Each row of the table is one of 10 crystals that contain scandium. The columns give the Poisson's ratio, elastic constant C11, transverse speed of sound and Young's modulus. These are results of PET-OMat-S calculations in UPET 0.3.1.

```
crystal              Poisson's ratio  C11 (GPa)  transverse speed of sound (km/s)  Young's modulus (GPa)
ScAlO3 (R3c)                    0.27      359.4                             4.951                    247
ScAl2GaN4 (P-42m)               0.30      233.1                             4.480                    204
ScAgS2 (P3m1)                   0.36      102.5                             2.235                     58
ScCd2 (I4_1/amd)                0.35       78.4                             1.657                     50
ScRu3C (Pm-3m)                  0.24      466.2                             4.060                    360
Sc2BiP (R-3m)                   0.35      101.0                             1.977                     64
YSc2InN4 (I-4m2)                0.22      293.6                             4.445                    275
ErSc (WC type)                  0.24       77.8                             2.070                     67
Sc2TeSe (R-3m)                  0.30      107.4                             2.489                     86
ScCo2 (cubic Laves)             0.32      165.3                             2.716                    129
```

The highest Poisson's ratio in the table belongs to ScAgS2, at 0.36. The lowest belongs to YSc2InN4, at 0.22. Compare the Young's modulus with the Poisson's ratio. Where the Young's modulus is higher, the Poisson's ratio tends to be lower. Compare ScAl2GaN4 with ErSc. ScAl2GaN4 has a Young's modulus of 204 GPa, ErSc one of 67 GPa. Still, ScAl2GaN4 has a higher Poisson's ratio, with 0.30 against 0.24.